The maximum gap near the Fermi level, change in volume per atom and distance to the site's neighbours of point defects in crystals that contain phosphorus

This table collects calculated values of maximum gap near the Fermi level, change in volume per atom and distance to the site's neighbours for 9 point defects in crystals that contain phosphorus. The calculations used r2SCAN as implemented in VASP.

<table>
<tr><th>crystal</th><th>crystal structure</th><th>defect</th><th>max. gap near the Fermi level (eV)</th><th>change in volume (%)</th><th>mean distance to neighbours (Å)</th></tr>
<tr><td>AlIn2SbP2</td><td>I-4m2</td><td>Ge-doped, cell of 30 atoms</td><td>0.51</td><td>−0.4</td><td>2.561</td></tr>
<tr><td>Al2In3As3P2</td><td>Cm</td><td>16.7% S</td><td>1.08</td><td>0.0</td><td>2.534</td></tr>
<tr><td>Ga2AsP</td><td>P-4m2</td><td>Ge-doped, cell of 32 atoms</td><td>1.35</td><td>0.1</td><td>2.404</td></tr>
<tr><td>PtP2</td><td>Pa-3</td><td>As-doped, cell of 48 atoms</td><td>1.27</td><td>0.5</td><td>2.410</td></tr>
<tr><td>As2PN5</td><td>Cm</td><td>12.5% Ge</td><td>2.34</td><td>0.5</td><td>1.817</td></tr>
<tr><td>B2PN</td><td>P-4m2</td><td>Se-doped, cell of 32 atoms</td><td>0.69</td><td>1.4</td><td>1.999</td></tr>
<tr><td>Al2GaIn2P5</td><td>R3m</td><td>Sb-doped, cell of 30 atoms</td><td>1.57</td><td>2.3</td><td>2.613</td></tr>
<tr><td>BPO4</td><td>I-4</td><td>Si-doped, cell of 48 atoms</td><td>7.57</td><td>4.7</td><td>1.658</td></tr>
<tr><td>Na3AlP2</td><td>Ibam</td><td>12.5% Te</td><td>1.86</td><td>5.2</td><td>2.840</td></tr>
</table>

Of all crystals in the table, Na3AlP2 with 12.5% Te has the largest change in volume per atom, at 5.2 %. The smallest change in volume per atom belongs to Ge-doped AlIn2SbP2, at −0.4 %. On the whole, the crystals with the larger change in volume per atom are also those with the larger maximum gap near the Fermi level. Compare Se-doped B2PN with Ge-doped Ga2AsP. The change in volume per atom is 1.4 % for Se-doped B2PN and 0.1 % for Ge-doped Ga2AsP. The maximum gap near the Fermi level, however, is 0.69 eV for Se-doped B2PN and 1.35 eV for Ge-doped Ga2AsP, so it is smaller for Se-doped B2PN. The 3 crystals that contain arsenic have a mean change in volume per atom of 0.2 %. The others average 2.3 %.